# Table of mean nearest-neighbour distance, density of states near the Fermi level and formation energy for crystals of three elements

I ran PW91 calculations in Quantum ESPRESSO for 10 crystals of three elements and collected their mean nearest-neighbour distance, density of states near the Fermi level and formation energy in the table below.

| crystal | structure | mean nearest-neighbour distance (Å) | DOS within 0.2 eV of the Fermi level (states/eV per atom) | formation energy (eV/atom) |
|---|---|---|---|---|
| HfNb2N3 | P-3m1 | 2.2269 | 0.442 | -1.2837 |
| ZrHfC2 | P-6m2 | 2.3336 | 0.157 | -0.8019 |
| LiRh2Si2 | P4/mbm | 2.5091 | 0.239 | -0.7390 |
| HfWN | P3m1 | 2.1749 | 0.315 | -0.6877 |
| HfRuN | P3m1 | 2.1587 | 0.709 | -0.5127 |
| Li2AlRh | F-43m | 2.5997 | 0.337 | -0.5049 |
| Li2GaRh | F-43m | 2.5984 | 0.339 | -0.4899 |
| Li2InRh | F-43m | 2.7366 | 0.369 | -0.3842 |
| TaVMo | P3m1 | 2.6901 | 1.079 | -0.0594 |
| CdAg2Ge | Heusler | 2.9209 | 0.341 | 0.1300 |

I see a tendency for the formation energy to follow the mean nearest-neighbour distance: where the mean nearest-neighbour distance is larger, the formation energy is mostly higher too. An example against the trend: ZrHfC2 has a larger mean nearest-neighbour distance than HfRuN, 2.3336 Å compared with 2.1587 Å, and still a lower formation energy, -0.8019 eV/atom compared with -0.5127 eV/atom.

I find the largest mean nearest-neighbour distance for CdAg2Ge, 2.9209 Å, and the smallest mean nearest-neighbour distance for HfRuN, 2.1587 Å. Going down the group in Li2AlRh 2.5997 Å, Li2GaRh 2.5984 Å, Li2InRh 2.7366 Å, the mean nearest-neighbour distance shows no steady trend.